We calculated the substitution energy, change in volume per atom and maximum gap near the Fermi level of 9 aluminium-doped crystals using PBEsol as implemented in VASP, and the results are collected in the following table.

```
crystal,crystal structure,defect,substitution energy (eV),change in volume (%),max. gap near the Fermi level (eV)
Sn3N4,P6_3/m,"Al-doped, cell of 28 atoms",-1.60,-2.34,0.6
MgSiO3,R-3,"Al-doped, cell of 40 atoms",3.89,1.22,5.6
ZnS,R3m,"Al-doped, cell of 30 atoms",1.14,1.12,2.0
Ge2SiN4,I-42d,"Al-doped, cell of 28 atoms",-1.25,0.24,2.5
In2HgSe4,I-4,"Al-doped, cell of 35 atoms",-0.75,-0.02,0.6
GaCuSe2,I-42d,"Al-doped, cell of 32 atoms",-0.57,-0.07,0.2
SiO2,P2_1,"Al-doped, cell of 36 atoms",2.56,4.16,5.4
HfSiC2,R3m,"Al-doped, cell of 48 atoms",0.71,0.43,0.7
MgZnO2,Amm2,"Al-doped, cell of 24 atoms",-1.60,1.09,1.6
```

The change in volume per atom ranges from -2.34 % for Al-doped Sn3N4 to 4.16 % for Al-doped SiO2. Across the table, the maximum gap near the Fermi level generally follows the change in volume per atom: where the change in volume per atom is larger, the maximum gap near the Fermi level is usually larger too. For Al-doped MgZnO2 and Al-doped Ge2SiN4 the tendency does not hold. With 1.09 %, the change in volume per atom of Al-doped MgZnO2 is larger than the 0.24 % of Al-doped Ge2SiN4, yet its maximum gap near the Fermi level, 1.6 eV, is smaller than 2.5 eV. A mean change in volume per atom of 2.16 % is found for the 3 crystals that contain oxygen, against -0.11 % for the remaining crystals. We treat the defects as neutral and give their energies for the exchange of atoms with the pure elements.